Screening results: formation energy, band gap and volume per atom for crystals that contain oxygen

Here are 16 crystals that contain oxygen with their formation energy, band gap and volume per atom. Every value was computed with MS2, and the runs were done in VASP.

| crystal | formation energy (eV/atom) | band gap (eV) | volume per atom (Å³) |
|---|---|---|---|
| Y3AlO (Pm-3m) | -1.4615 | 0.0 | 20.90 |
| SrGeO3 (cubic perovskite) | -2.3910 | 0.3 | 11.24 |
| Bi2SeO2 (I4/mmm) | -1.0780 | 0.6 | 18.33 |
| K2SrSb2O7 (I4/mmm) | -2.0178 | 0.9 | 14.32 |
| TaSbO5 (P2/m) | -2.1827 | 1.3 | 12.22 |
| TaNbAg2O6 (R-3) | -1.9419 | 1.5 | 12.20 |
| TiO2 (fluorite) | -3.0254 | 1.6 | 9.25 |
| K2TaNbO6 (Fm-3m) | -2.6653 | 1.9 | 12.93 |
| ScNbPb2O6 (Pmm2) | -2.3802 | 2.3 | 13.85 |
| NaTaO3 (cubic perovskite) | -2.7376 | 2.5 | 12.29 |
| Rb2Y2S3O (Pm) | -2.1869 | 2.6 | 25.24 |
| K2Y2S3O (Pm) | -2.2203 | 2.7 | 23.95 |
| BaTiSnPbO6 (F-43m) | -2.4691 | 3.2 | 13.06 |
| BaZr2PbO6 (P4mm) | -3.0547 | 3.2 | 14.62 |
| YScO3 (P3m1) | -3.6633 | 4.0 | 12.31 |
| BaCaZr2O6 (I-42m) | -3.4572 | 4.0 | 13.91 |

The highest formation energy belongs to Bi2SeO2 and the lowest formation energy to YScO3, with -1.0780 eV/atom and -3.6633 eV/atom respectively. The formation energy and the band gap pull in opposite directions. A higher formation energy usually means a smaller band gap. Not every crystal fits, though. K2Y2S3O has a formation energy of -2.2203 eV/atom against -3.0254 eV/atom for TiO2, but its band gap, at 2.7 eV, is larger than the 1.6 eV of TiO2. TaNbAg2O6 and SrGeO3 break the pattern as well: TaNbAg2O6 has the higher formation energy (-1.9419 eV/atom against -2.3910 eV/atom), yet its band gap is larger than that of SrGeO3 (1.5 eV against 0.3 eV). A nearly equal formation energy, -2.3910 eV/atom for SrGeO3 and -2.3802 eV/atom for ScNbPb2O6, does not mean a similar band gap: here it is 0.3 eV against 2.3 eV.